Using the unnamed code with PBE, the mean nearest-neighbour distance and density were calculated for 14 crystals of space group P3m1 that contain carbon, and the table below presents them side by side.

```
crystal     mean nearest-neighbour distance (Å)  density (g/cm³)
TaV2RuCN3                                2.1039             9.39
TaV2MoCN3                                2.1194             9.22
TaVC2                                    2.0151             8.46
TaSiC2                                   1.9697             7.80
HfTa2Si3C6                               1.9677             7.60
Ta2VSi3C6                                1.9540             6.59
HfMoSi2C4                                1.9518             6.29
Si3Ge2PbC2                               2.1686             5.68
NbSiC2                                   1.9748             4.87
ZrSi3Ge2C2                               2.1259             4.67
Si4Ge5Sn2C                               2.3473             4.48
TiSi3SnC3                                2.0069             4.22
VSiC2                                    1.9097             3.88
Si4Ge3C                                  2.2264             3.76
```

In this table, the density and the mean nearest-neighbour distance show no clear relation to each other. Si4Ge5Sn2C stands out with a mean nearest-neighbour distance of 2.3473 Å, the largest in the table, while the mean nearest-neighbour distance of VSiC2, at 1.9097 Å, is the smallest. No simple group trend appears in VSiC2 1.9097 Å, NbSiC2 1.9748 Å, TaSiC2 1.9697 Å: as one element moves down its group, the mean nearest-neighbour distance goes up at some steps and down at others.